Here we compare 10 crystals that contain zinc by their density, band gap and volume per atom. The values are not measured but calculated, with PBE+D3(BJ) in Quantum ESPRESSO 7.5. The mean atomic mass needs no calculation of this kind, since it follows from the formula alone.

| crystal | structure | density (g/cm³) | band gap (eV) | volume per atom (Å³) | mean atomic mass (u) |
|---|---|---|---|---|---|
| MgZnTe2 | P3m1 | 4.691 | 1.38 | 30.5 | 86.22 |
| Zn2AsI | R3m | 5.148 | 0.36 | 26.8 | 83.15 |
| ZnCl2 | Pna2_1 | 3.071 | 3.98 | 24.6 | 45.43 |
| MgZnSe2 | Pmc2_1 | 4.252 | 1.95 | 24.2 | 61.91 |
| ZnTe3N | C2/m | 6.528 | 0.00 | 23.5 | 92.44 |
| ZnCl2 | R-3m | 3.565 | 4.20 | 21.2 | 45.43 |
| ZnSe | P6_222 | 5.886 | 0.68 | 20.4 | 72.18 |
| ZnSe2 | P6_3/mmc | 6.136 | 0.00 | 20.1 | 74.44 |
| CaZn5 | P6/mmm | 6.087 | 0.00 | 16.7 | 61.16 |
| Zn3Au | Cu3Au type | 11.154 | 0.00 | 14.6 | 98.28 |

Crystals with a higher density mostly have a smaller band gap. Not every pair fits, however. For ZnCl2 (R-3m) and ZnCl2 (Pna2_1) the density is 3.565 g/cm³ and 3.071 g/cm³, and the band gap is 4.20 eV and 3.98 eV, so the higher density here goes with the larger band gap.

With PBE+D3(BJ), calculated band gaps usually come out smaller than measured ones.